Crystals of two elements: density and mean nearest-neighbour distance

Calculations with PET-MAD-S 1.6 in UPET 0.3.1 supplied the density and mean nearest-neighbour distance for the 10 crystals of two elements listed here. Unlike the other columns, the mean atomic mass was not calculated but derived from each formula.

| crystal | mean atomic mass (u) | density (g/cm³) | mean nearest-neighbour distance (Å) |
|---|---|---|---|
| MgO2 (Pa-3) | 18.8 | 3.30 | 1.687 |
| W6C5 (C2/m) | 105.7 | 16.27 | 2.147 |
| GaAs (Pa-3) | 72.3 | 5.68 | 2.407 |
| Ag2Se (P2_12_12_1) | 98.2 | 8.13 | 2.655 |
| InAu (P4/nmm) | 155.9 | 11.84 | 2.755 |
| Al5In (P2/m) | 41.6 | 3.94 | 2.828 |
| Ta3W (Fm-3m) | 181.7 | 17.31 | 2.829 |
| BiSb (P2_1/m) | 165.4 | 8.00 | 2.972 |
| Ag3Sn (Cu3Au type) | 110.6 | 9.67 | 2.995 |
| LaPt (Cmcm) | 167.0 | 11.05 | 3.034 |

Read row by row, the table suggests that the mean atomic mass mostly follows the mean nearest-neighbour distance upward. The trend fails for Al5In against W6C5: Al5In leads in mean nearest-neighbour distance (2.828 Å against 2.147 Å), but its mean atomic mass is lower (41.6 u against 105.7 u). Ag3Sn and Ta3W form another exception: Ag3Sn has the larger mean nearest-neighbour distance (2.995 Å against 2.829 Å), yet its mean atomic mass of 110.6 u is lower than the 181.7 u of Ta3W. Although their mean nearest-neighbour distances are almost equal (2.828 Å for Al5In, 2.829 Å for Ta3W), the two differ markedly in mean atomic mass, at 41.6 u and 181.7 u. Of all the entries, LaPt shows the largest mean nearest-neighbour distance and MgO2 the smallest: 3.034 Å against 1.687 Å.